# Computed distance to the site's neighbours and substitution energy for point defects in crystals that contain antimony

The following table holds distance to the site's neighbours and substitution energy of 8 point defects in crystals that contain antimony, as computed with MACE-MPA-0 in MACE.

```
crystal       crystal structure                             defect  mean distance to neighbours (Å)  substitution energy (eV)
Bi2Sb2Te4SeS                  –  Pb-doped, sheet, cell of 20 atoms                           3.1997                     -0.29
AlIn2Sb3                  I-4m2         Ga-doped, cell of 30 atoms                           2.7232                     -0.01
Ag6SnSb                    Pmm2         Zn-doped, cell of 32 atoms                           2.9465                      0.13
Ga2In2SbAs3                  Pm         Cd-doped, cell of 32 atoms                           2.7087                      0.18
GaIn3SbP3                   R3m         Cd-doped, cell of 32 atoms                           2.6559                      0.35
Sb2Te2S                       –  Si-doped, sheet, cell of 30 atoms                           2.9634                      0.55
Al2Ga2SbAs3                Amm2         Cd-doped, cell of 48 atoms                           2.6694                      0.56
HfTiSbP                  P6_3mc          C-doped, cell of 32 atoms                           2.3001                      1.45
```

We see a general tendency for a larger distance to the site's neighbours to go with a lower substitution energy. Si-doped Sb2Te2S and Ga-doped AlIn2Sb3 do not fit the tendency. With the larger distance to the site's neighbours (2.9634 Å against 2.7232 Å), Si-doped Sb2Te2S still has the higher substitution energy (0.55 eV against -0.01 eV). The distance to the site's neighbours is largest for Pb-doped Bi2Sb2Te4SeS (3.1997 Å) and smallest for C-doped HfTiSbP (2.3001 Å). All defects here are neutral. Their energies assume that atoms are exchanged with the pure elements.